Overview of band gaps in crystals of three elements

The band gaps shown here for 14 crystals of three elements come from G0W0@PBEsol calculations run in VASP. r2SCAN+D3(BJ) was used beforehand to relax the crystal structures. The mean atomic mass is not a calculated result but follows from the formula.

| crystal | mean atomic mass (u) | band gap (eV) |
|---|---|---|
| W2SeS3 (Cm) | 90.47 | 1.37 |
| ZrHfCl8 (P2) | 55.33 | 6.07 |
| ZrHfS4 (P-3m1) | 66.33 | 1.66 |
| TeH3C4 (P2_1/c) | 22.33 | 3.34 |
| ZrSeS (P6_3mc) | 67.42 | 1.38 |
| GaSeBr7 (Pc) | 78.67 | 3.70 |
| H3C4S (P2_1/c) | 10.39 | 4.32 |
| In2SeS (P-6m2) | 85.17 | 1.15 |
| ZrHf4S10 (C2/m) | 75.05 | 1.79 |
| AlB3N4 (P-6m2) | 14.43 | 4.33 |
| Ga2SeS (R3m) | 62.62 | 2.22 |
| BiSbS3 (C2/m) | 85.38 | 1.43 |
| H3SeC4 (P2_1/c) | 16.25 | 3.93 |
| Al4Se3S (P3m1) | 47.11 | 2.06 |

Band gap ranges from 1.15 eV for In2SeS to 6.07 eV for ZrHfCl8. As a rule, a larger band gap goes with a lower mean atomic mass in this table, though not in every case. One exception is ZrHfCl8: its band gap is larger than that of H3SeC4 (6.07 eV against 3.93 eV), yet its mean atomic mass is higher (55.33 u against 16.25 u). A mean band gap of 1.93 eV is found for the 9 crystals that contain sulfur, against 4.27 eV for the others.